## Results for films with (10-10) faces: density of states near the Fermi level and work function

The table lists the density of states near the Fermi level and work function of 15 films with (10-10) faces, calculated with PBEsol in CP2K 2026.2. Relaxed structures from PBE served as input for the calculations reported here.

| crystal | crystal structure | film | DOS within 0.2 eV of the Fermi level (states/eV per atom) | work function (eV) |
|---|---|---|---|---|
| Hf3CN2(10-10) | P-3m1 | 11.2 Å | 0.24 | 4.1 |
| CuAuSb2(10-10) | P-3m1 | 3.8 Å | 0.24 | 4.2 |
| Ti2CN(10-10) | R-3m | 3.5 Å | 0.38 | 3.4 |
| Co2NiSi6(10-10) | P-3m1 | 13.2 Å | 0.38 | 4.9 |
| LiAg(10-10) | R-3m | 4.2 Å | 0.40 | 3.7 |
| Al6CuPt2(10-10) | P-3m1 | 14.3 Å | 0.41 | 4.4 |
| ZnPtSn2(10-10) | P-3m1 | 11.4 Å | 0.46 | 4.3 |
| NbN(10-10) | NiAs type | 7.8 Å | 0.46 | 3.6 |
| PtBi2(10-10) | P31m | 17.3 Å | 0.54 | 4.2 |
| Al3Ni2(10-10) | P-3m1 | 3.5 Å | 0.69 | 4.4 |
| AgPt(10-10) | R-3m | 5.7 Å | 0.70 | 5.1 |
| Nb2C(10-10) | CdI2 type | 8.1 Å | 0.86 | 3.3 |
| Fe2Ni(10-10) | P-3m1 | 7.0 Å | 0.88 | 4.7 |
| TiPdGe(10-10) | P-62m | 3.8 Å | 1.28 | 4.4 |
| LaY(10-10) | NiAs type | 12.7 Å | 1.65 | 3.2 |

The density of states near the Fermi level and the work function appear to be unrelated for the crystals listed here. Of the crystals listed, 3 contain nitrogen. Their mean density of states near the Fermi level is 0.36 states/eV per atom, against 0.71 states/eV per atom for the remaining entries.